Below are volume per atom and density for 13 crystals that contain cadmium. Every value comes from PBE calculations done in the unnamed plane-wave code.

```
crystal,structure,volume per atom (Å³),density (g/cm³)
Cd3Cl3O,Pm-3m,21.92,5.0
CdS5,C2,29.23,2.6
CdTe,P6/mmm,28.45,7.0
CdSe4,P-3m1,27.40,5.2
Sr2CdP3,P6/mmm,37.00,2.8
ZnCdF4,P4/mmm,15.49,4.5
Cd3O,P6_3/mcm,19.04,7.7
CdS,CsCl type,19.83,6.0
BeCdCu3,P6/mmm,18.36,5.6
CdHg5Te6,Cm,36.69,7.1
Cd3Cl2,R-3c,29.70,4.6
ZnCd3SO,P4/mmm,23.10,5.4
BeCdS4,P2_1,19.02,3.6
```

No clear relation between density and volume per atom shows up in this table. Mean atomic mass over volume per atom is the density. In units of u and Å³, the conversion to g/cm³ is a factor of 1.6605. Range of volume per atom: from 15.49 Å³ for ZnCdF4 up to 37.00 Å³ for Sr2CdP3.